Using VASP 6.6.1 with HSEsol, the electron affinity, ionisation energy and band gap were calculated for 19 films with (010) faces, and the table below gives the values. All calculations start from structures relaxed earlier with PBE.

```
crystal            crystal structure                    film  electron affinity (eV)  ionisation energy (eV)  band gap (eV)
YScAlInN4(010)                    Cm                   8.8 Å                   2.586                   4.825          2.238
YSc3In3Bi2N9(010)                  –  7 Å, Bi at the surface                   2.913                   4.159          1.246
SiGeSn(010)                       Cm         6.3 Å, H-capped                   3.137                   5.202          2.066
Li4SiGeS6(010)                    Cm                  11.8 Å                   3.282                   6.748          3.466
MgHf2O5(010)                    Cmcm                  10.3 Å                   3.304                   8.355          5.051
CsPbI3(010)                     Pnma                   7.3 Å                   3.344                   6.808          3.464
NaCuO2(010)                     C2/m                   8.3 Å                   3.416                   4.860          1.443
Li2ScBiS4(010)                  C2/m                   9.5 Å                   3.829                   5.641          1.812
BiSb3Te3Se3(010)                  Cm                   8.3 Å                   3.976                   5.399          1.424
CaV2O6(010)                     C2/m                   7.3 Å                   4.012                   8.423          4.411
Al5SbAs3P(010)                  Imm2                   8.2 Å                   4.064                   5.497          1.433
GaInSbAs(010)                   Pmm2                  11.0 Å                   4.122                   4.850          0.728
Ge3TeSeS(010)                     Cm                  10.0 Å                   4.255                   5.354          1.099
TiSiO4(010)                   Pmn2_1                   9.0 Å                   4.356                   8.845          4.489
BiSb(010)                     P2_1/m                   6.7 Å                   4.358                   4.810          0.452
TiO2(010)                       Pbca                   4.6 Å                   4.373                   9.258          4.885
AgBiS(010)                      Pnma                   4.4 Å                   4.644                   5.499          0.854
Al2InAs3(010)                   Imm2                   6.2 Å                   4.899                   5.647          0.748
SiGeO4(010)                     Cmmm                   6.2 Å                   5.352                   9.321          3.969
```

In most cases, a crystal with a larger band gap also has a higher ionisation energy. Against this trend, YScAlInN4(010) has a larger band gap than Al2InAs3(010) (2.238 eV and 0.748 eV), but an ionisation energy that is lower, 4.825 eV as opposed to 5.647 eV. Likewise, NaCuO2(010) has a larger band gap than AgBiS(010) (1.443 eV versus 0.854 eV), while its ionisation energy is lower, with 4.860 eV for NaCuO2(010) against 5.499 eV for AgBiS(010). MgHf2O5(010) has the largest band gap in the table, 5.051 eV, and BiSb(010) the smallest band gap, 0.452 eV.